# Density of states near the Fermi level and distance to the site's neighbours computed for point defects in crystals that contain silicon

This entry recorded the density of states near the Fermi level and distance to the site's neighbours of 14 point defects in crystals that contain silicon. All values were calculated at the PBEsol level with VASP.

```json
[
  {"crystal": "CaIn2Si2", "crystal structure": "P4mm", "defect": "16.7% La", "DOS within 0.4 eV of the Fermi level (states/eV per atom)": 0.228, "mean distance to neighbours (Å)": 3.2467},
  {"crystal": "PdPt2IrSi4", "crystal structure": "Pm", "defect": "In-doped, cell of 32 atoms", "DOS within 0.4 eV of the Fermi level (states/eV per atom)": 0.217, "mean distance to neighbours (Å)": 2.7145},
  {"crystal": "TiSi", "crystal structure": "Pnma", "defect": "12.5% Hf", "DOS within 0.4 eV of the Fermi level (states/eV per atom)": 0.391, "mean distance to neighbours (Å)": 2.6620},
  {"crystal": "Ni4Si3Ge", "crystal structure": "R3", "defect": "6.25% Pd", "DOS within 0.4 eV of the Fermi level (states/eV per atom)": 0.393, "mean distance to neighbours (Å)": 2.6610},
  {"crystal": "WSi4C5", "crystal structure": "R3m", "defect": "6.67% P", "DOS within 0.4 eV of the Fermi level (states/eV per atom)": 0.233, "mean distance to neighbours (Å)": 2.2882},
  {"crystal": "NiSi2", "crystal structure": "fluorite", "defect": "12.5% Cu", "DOS within 0.4 eV of the Fermi level (states/eV per atom)": 0.304, "mean distance to neighbours (Å)": 2.3869},
  {"crystal": "Si5C", "crystal structure": "P-6m2", "defect": "16.7% O", "DOS within 0.4 eV of the Fermi level (states/eV per atom)": 0.163, "mean distance to neighbours (Å)": 2.1427},
  {"crystal": "La2CuSi3", "crystal structure": "P-6m2", "defect": "Sr-doped, cell of 24 atoms", "DOS within 0.4 eV of the Fermi level (states/eV per atom)": 0.535, "mean distance to neighbours (Å)": 3.2181},
  {"crystal": "Si7Ge", "crystal structure": "R-3m", "defect": "25% As, +0.8% biaxial strain in the (0001) plane", "DOS within 0.4 eV of the Fermi level (states/eV per atom)": 0.446, "mean distance to neighbours (Å)": 2.5724},
  {"crystal": "Pd2SiGe", "crystal structure": "P4mm", "defect": "Sb-doped, cell of 32 atoms", "DOS within 0.4 eV of the Fermi level (states/eV per atom)": 0.293, "mean distance to neighbours (Å)": 2.6483},
  {"crystal": "Si2GeSn", "crystal structure": "P3m1", "defect": "11.1% Bi", "DOS within 0.4 eV of the Fermi level (states/eV per atom)": 0.153, "mean distance to neighbours (Å)": 2.6794},
  {"crystal": "NdMn2Si2", "crystal structure": "I4/mmm", "defect": "Ca-doped, cell of 25 atoms", "DOS within 0.4 eV of the Fermi level (states/eV per atom)": 1.560, "mean distance to neighbours (Å)": 3.1384},
  {"crystal": "NbSiC2", "crystal structure": "P3m1", "defect": "5.56% N", "DOS within 0.4 eV of the Fermi level (states/eV per atom)": 0.198, "mean distance to neighbours (Å)": 2.0054},
  {"crystal": "ZrCo2Si2", "crystal structure": "I4/mmm", "defect": "10% Fe", "DOS within 0.4 eV of the Fermi level (states/eV per atom)": 0.577, "mean distance to neighbours (Å)": 2.2139}
]
```

Sorting the crystals by distance to the site's neighbours left their values of density of states near the Fermi level without any clear pattern. Taken separately, the 3 crystals that contain carbon averaged 2.1454 Å in distance to the site's neighbours, while the others averaged 2.7401 Å.